### How crystals that contain lutetium compare in effective electron mass, effective hole mass, band gap and density

None of the numbers below were measured. The effective electron mass, effective hole mass, band gap and density of these 10 crystals that contain lutetium were calculated with PBEsol in VASP 6.6.1.

| crystal | structure | electron mass (mₑ) | hole mass (mₑ) | band gap (eV) | density (g/cm³) |
|---|---|---|---|---|---|
| Lu2ZnO4 | I4/mmm | 0.327 | 0.7 | 0.43 | 9.6 |
| Li2LuBiS4 | C2/m | 0.362 | 0.8 | 1.92 | 5.5 |
| Rb2LuAgI6 | Fm-3m | 0.218 | 0.5 | 2.02 | 5.0 |
| Lu3Al4InO12 | R3 | 0.439 | 2.0 | 3.23 | 7.7 |
| Lu3Y3Ta2O14 | C2 | 1.186 | 1.8 | 3.37 | 8.1 |
| LuInSi2O7 | C2 | 0.440 | 2.7 | 3.48 | 5.6 |
| LuYSc2Ta4O16 | C2 | 1.406 | 2.1 | 3.74 | 8.1 |
| LuY3Al2O9 | P31m | 0.406 | 1.5 | 3.88 | 5.7 |
| LuYO3 | P2/m | 0.477 | 0.9 | 3.96 | 8.0 |
| LuScSi2O7 | C2/c | 2.638 | 2.9 | 4.47 | 4.9 |

LuScSi2O7 has the largest effective hole mass in the table, at 2.9 mₑ, and Rb2LuAgI6 the smallest, at 0.5 mₑ. A larger effective hole mass mostly comes with a larger effective electron mass. Compare Lu3Al4InO12 with LuYO3. Lu3Al4InO12 has a larger effective hole mass, 2.0 mₑ against 0.9 mₑ, and still its effective electron mass, at 0.439 mₑ, is smaller than that of LuYO3, at 0.477 mₑ. Keep in mind that PBEsol tends to give band gaps smaller than those found in measurements.